The table below lists defect formation energy and outward shift of the neighbours for 16 point defects in crystals that contain aluminium. All values were calculated with PBE in the unnamed code.

| crystal | crystal structure | defect | defect formation energy (eV) | mean outward shift of neighbours (Å) |
|---|---|---|---|---|
| Al2InN3 | Cmc2_1 | Al-on-In antisite, cell of 48 atoms | -2.516 | -0.212 |
| AlCuSnO4 | Imma | Sn-on-Cu antisite, cell of 28 atoms | 1.282 | 0.109 |
| Al2Ir | P4/mmm | Ir vacancy, cell of 23 atoms | 2.504 | -0.028 |
| YAlO3 | R32 | O vacancy (next to 2 Al and 2 Y), cell of 39 atoms | 6.386 | -0.060 |
| Al13Os4 | C2/m | Os-on-Al antisite (site 5 of 7), cell of 34 atoms | 0.707 | -0.042 |
| Al2GaInO6 | R3 | Ga vacancy, cell of 39 atoms | 8.650 | 0.182 |
| MgAlAu2 | P6_3/mmc | Al vacancy, cell of 31 atoms | 1.332 | 0.014 |
| Ti2NbAlC2 | P3m1 | Ti vacancy (site 1 of 4), cell of 47 atoms | 5.109 | 0.046 |
| InAlN2 | I-42d | N vacancy, cell of 31 atoms | 2.861 | 0.204 |
| AlGa2In3Te4S4 | Pm | Te vacancy (next to 2 Al, 1 Ga and 1 In), cell of 27 atoms | 0.287 | 0.256 |
| Al5GaAs6 | Pmm2 | As vacancy (site 1 of 4), cell of 23 atoms | 3.897 | -0.246 |
| Al2Ga4InSb7 | Cm | Ga vacancy (site 4 of 4), cell of 27 atoms | 2.165 | -0.321 |
| Al2CuAg | P2/m | Ag vacancy, cell of 31 atoms | 0.608 | -0.052 |
| AlAg | R-3m | Ag-on-Al antisite, cell of 32 atoms | 0.005 | 0.030 |
| Al5HO8 | P6_3mc | O vacancy (site 2 of 4), cell of 27 atoms | 6.539 | -0.029 |
| TiAlIr2 | P4/mmm | Ir vacancy, cell of 31 atoms | 1.972 | -0.051 |

In this table the outward shift of the neighbours and the defect formation energy show no clear relation. The outward shift of the neighbours ranges from -0.321 Å for the Ga vacancy in Al2Ga4InSb7 to 0.256 Å for the Te vacancy in AlGa2In3Te4S4.

All defects are neutral. Energies refer to exchange of atoms with the pure elements.